The table lists the volume per atom and lattice parameter c of 6 crystals of space group I-42m that contain selenium, calculated with PBE+D3(BJ) in CP2K. The calculations say nothing about whether all of these crystals can be made, and some of them exist only on paper.

| crystal | volume per atom (Å³) | c (Å) |
|---|---|---|
| In2CdSe4 | 28.450 | 11.81 |
| CaCu2SnSe4 | 25.578 | 10.95 |
| CdCu2SnSe4 | 24.496 | 11.47 |
| Cu2ZnSnSe4 | 23.108 | 11.39 |
| ZnCu2GeSe4 | 21.934 | 11.20 |
| Li3PSe4 | 21.902 | 10.09 |

The volume per atom ranges from 21.902 Å³ for Li3PSe4 to 28.450 Å³ for In2CdSe4. A larger volume per atom usually goes together with a larger lattice parameter c in this table. This does not hold for CaCu2SnSe4 and Cu2ZnSnSe4: CaCu2SnSe4 has the larger volume per atom of the two, 25.578 Å³ compared with 23.108 Å³, while its lattice parameter c of 10.95 Å is smaller than the 11.39 Å of Cu2ZnSnSe4.